# Band gap and ionisation energy across films that contain silicon

Below are the band gap and ionisation energy of 6 films that contain silicon. None of these numbers are measured. They come from rVV10 calculations done in VASP. The atomic positions and cell shapes were taken from a prior PBEsol relaxation.

| crystal | crystal structure | film | band gap (eV) | ionisation energy (eV) |
|---|---|---|---|---|
| SiO2(110) | rutile | 8.9 Å | 3.5 | 7.832 |
| In2Si2O7(110) | C2/m | 15.6 Å | 2.3 | 7.407 |
| SiGeSn(010) | Cm | 8.3 Å, H-capped | 1.1 | 4.742 |
| CdCu2SiTe4(100) | I-42m | 15.2 Å | 0.6 | 5.269 |
| SiGe5C6(10-10) | P31m | 9.5 Å | 0.4 | 4.654 |
| Ti2SiO3(11-20) | – | 8 Å, Si at the surface | 0.4 | 4.284 |

- The highest ionisation energy in the table belongs to SiO2(110) (7.832 eV), and the lowest to Ti2SiO3(11-20) (4.284 eV).
- The ionisation energy and the band gap broadly move together here. A higher ionisation energy usually means a larger band gap, though not in every case.
- CdCu2SiTe4(100) and SiGeSn(010) are a case where the trend breaks. Although CdCu2SiTe4(100) has the higher ionisation energy, at 5.269 eV versus 4.742 eV, its band gap is smaller, at 0.6 eV versus 1.1 eV.
- Among the crystals, 3 contain oxygen. Their average ionisation energy is 6.508 eV, against 4.888 eV for the rest of the table.